For 9 sheets that contain selenium, layer spacing, mean nearest-neighbour distance and interlayer binding energy were calculated with PET-OMat-S+D3(BJ) using UPET 0.3.1. The results are given below.

```
crystal,form,layer spacing (Å),mean nearest-neighbour distance (Å),binding energy of the two layers (J/m²)
Bi2TeSe2,"parallel, Se over Te",9.79,2.94,0.34
BiSbTeSe2,"turned 180°, Se over Te",9.78,2.90,0.35
Bi2Se2S,"parallel, Se over Se",10.39,2.87,0.18
HfSe2,"parallel, Se over a deeper Se",6.09,2.67,0.40
WTeSe,"parallel, Te over a hollow",6.65,2.61,0.57
HfSeS,"parallel, Se over Hf",6.10,2.58,0.35
TiSe2,"parallel, Se over Ti",6.10,2.56,0.45
PtSe2,"parallel, Se over a deeper Se",4.99,2.52,0.65
WSeS,"parallel, Se over W",6.30,2.45,0.53
```

On the whole, interlayer binding energy decreases as mean nearest-neighbour distance increases. Entries with a larger mean nearest-neighbour distance mostly show a lower interlayer binding energy. WTeSe and TiSe2 deviate from this tendency. WTeSe has the larger mean nearest-neighbour distance of the two (2.61 Å against 2.56 Å), yet its interlayer binding energy is higher than that of TiSe2 (0.57 J/m² against 0.45 J/m²). The highest interlayer binding energy in the table belongs to PtSe2 (0.65 J/m²), the lowest to Bi2Se2S (0.18 J/m²). For the subset of 3 crystals that contain bismuth, the average interlayer binding energy is 0.29 J/m². The complementary subset averages 0.49 J/m².